All values of volume per atom, transverse speed of sound and lattice parameter c in the table refer to 8 crystals of space group Pmn2_1 that contain sulfur and were computed with SevenNet at the SevenNet-l3i5 level.

```
crystal	volume per atom (Å³)	transverse speed of sound (km/s)	c (Å)
La2SeSO	24.4	1.978	7.256
Li2ZnSiS4	19.8	2.741	6.240
Mg2GaAgS4	22.6	2.399	6.538
Zn2GaAgS4	21.2	2.314	6.422
Zr2SO3	12.3	2.896	7.148
GaAgHg2S4	24.6	1.635	6.749
Ca2Zr2SO5	14.9	3.788	5.743
FeTeS	17.0	2.669	5.761
```

The transverse speed of sound ranges from 1.635 km/s for GaAgHg2S4 to 3.788 km/s for Ca2Zr2SO5. Across the table, the volume per atom generally runs opposite to the transverse speed of sound: where the transverse speed of sound is higher, the volume per atom is usually smaller. Not all pairs follow the trend. For Li2ZnSiS4, the transverse speed of sound is higher than for FeTeS (2.741 km/s against 2.669 km/s), while the volume per atom of Li2ZnSiS4 (19.8 Å³) is larger than that of FeTeS (17.0 Å³). Averaged over the 3 crystals that contain gallium, the transverse speed of sound is 2.116 km/s, compared with 2.814 km/s for the others.